For this part of the work we calculated the mean nearest-neighbour distance and formation energy of 8 crystals that contain lanthanum, using SevenNet-l3i5 as implemented in SevenNet, and the results are collected in the table below. The column for mean atomic mass is derived from the formulas alone and required no calculation.

```
crystal             mean nearest-neighbour distance (Å)  formation energy (eV/atom)  mean atomic mass (u)
La2YCu3O6 (C2/m)                                  1.962                     -2.3443                 54.45
La2ZnSiO6 (P4/mmm)                                2.006                     -2.7155                 46.73
La2YAl3O9 (Cmmm)                                  2.039                     -3.2672                 39.44
LaNb2InO7 (I-4m2)                                 2.092                     -2.5383                 50.14
La2SnPbO6 (P4/mmm)                                2.277                     -1.8574                 69.97
LaCo2As2 (I4/mmm)                                 2.525                     -0.7845                 81.32
LaRu3SiGe (P6/mmm)                                2.583                     -0.5924                 90.47
La2In8Rh (P4/mmm)                                 3.091                     -0.5000                118.12
```

Among these crystals, La2In8Rh has the largest mean nearest-neighbour distance, at 3.091 Å, while La2YCu3O6 has the smallest, at 1.962 Å. The table suggests that a larger mean nearest-neighbour distance goes, more often than not, with a higher mean atomic mass. Against this trend, La2YAl3O9 combines a larger mean nearest-neighbour distance than La2YCu3O6 (2.039 Å versus 1.962 Å) with a mean atomic mass that is lower (39.44 u versus 54.45 u).